Computed density of states near the Fermi level and formation energy for crystals that contain sulfur

Here we look at 11 crystals that contain sulfur. For each one, the density of states near the Fermi level and formation energy were computed with PBE, using CP2K, and the results are collected in the table.

\begin{tabular}{lrrr}
\hline
crystal & structure & DOS within 0.2 eV of the Fermi level (states/eV per atom) & formation energy (eV/atom) \\
\hline
TaBiS2 & R-3m & 0.692 & -0.003 \\
NbWS4 & Cmmm & 0.643 & -0.707 \\
Hg4Te2SeS & P4/mmm & 0.568 & 0.022 \\
Ti3Pb3S2O2 & C2 & 0.537 & -1.001 \\
InAuSeS & R3m & 0.509 & -0.189 \\
HfVS4 & R-3m & 0.458 & -0.913 \\
YS & rock salt & 0.442 & -2.071 \\
LaTiSO2 & P4/mmm & 0.357 & -2.505 \\
PtGe3Se2S2 & Imm2 & 0.286 & -0.152 \\
Cd2TeS & R-3m & 0.263 & -0.364 \\
Ag2SnPbS4 & C2/m & 0.243 & -0.240 \\
\hline
\end{tabular}

For formation energy, the table runs from −2.505 eV/atom for LaTiSO2 up to 0.022 eV/atom for Hg4Te2SeS. Knowing the formation energy of a crystal in this table tells you little about its density of states near the Fermi level.